We calculate the minimum optical phonon frequency and lattice parameter a of 9 crystals of space group Fm-3m that contain oxygen with SevenNet-0 in SevenNet 0.13.0 and collect the values in the table below.

| crystal | min. optical phonon at Γ (cm⁻¹) | a (Å) |
|---|---|---|
| Ca6TiO8 | 117.55 | 9.507 |
| Sr2HfSnO6 | −150.27 | 8.251 |
| ZrTiPb2O6 | −147.50 | 8.174 |
| Ba2LiRuO6 | 107.64 | 8.158 |
| ZrTiSn2O6 | −200.68 | 8.138 |
| ZrTiGe2O6 | −295.65 | 8.017 |
| TiGe2SnO6 | −285.00 | 7.942 |
| TiAlBi2O6 | −204.60 | 7.813 |
| Y2TiAlO6 | −277.39 | 7.608 |

The table shows a tendency for the lattice parameter a to increase with the minimum optical phonon frequency. Compare Ba2LiRuO6 with Sr2HfSnO6: Ba2LiRuO6 has the higher minimum optical phonon frequency (107.64 cm⁻¹ versus −150.27 cm⁻¹) but the smaller lattice parameter a (8.158 Å versus 8.251 Å). The series ZrTiGe2O6 8.017 Å, ZrTiSn2O6 8.138 Å, ZrTiPb2O6 8.174 Å replaces one element by the next heavier member of its group, and the lattice parameter a increases each time. Some frequencies in the table carry a minus sign. The sign stands for an imaginary frequency, and an imaginary frequency means that this form of the structure is not stable.